We calculate the formation energy and mean nearest-neighbour distance of 10 crystals of space group Im-3 with PBEsol, using Quantum ESPRESSO 7.5, and collect the results in the table below.

```
crystal      formation energy (eV/atom)  mean nearest-neighbour distance (Å)
Ca3Hf4SnO12                      -3.238                                 2.15
Hf4Zn3SnO12                      -2.646                                 2.08
Ti4Zn3SnO12                      -2.393                                 2.01
SrCu7O12                         -0.767                                 1.91
NiP3                             -0.398                                 2.24
NiAs3                            -0.201                                 2.37
NiSb3                            -0.153                                 2.55
MnAl12                           -0.104                                 2.65
Al12W                            -0.077                                 2.72
Ag12W                             0.329                                 2.77
```

You can see a tendency for the formation energy to be higher where the mean nearest-neighbour distance is larger. The tendency breaks for Ca3Hf4SnO12 and SrCu7O12. With 2.15 Å against 1.91 Å, the mean nearest-neighbour distance of Ca3Hf4SnO12 is larger, yet its formation energy (-3.238 eV/atom) is lower than that of SrCu7O12 (-0.767 eV/atom). Down one group, the mean nearest-neighbour distance rises steadily: NiP3 2.24 Å, NiAs3 2.37 Å, NiSb3 2.55 Å.

Keep in mind that the calculations say nothing about whether each crystal can actually be made, and some exist only on paper.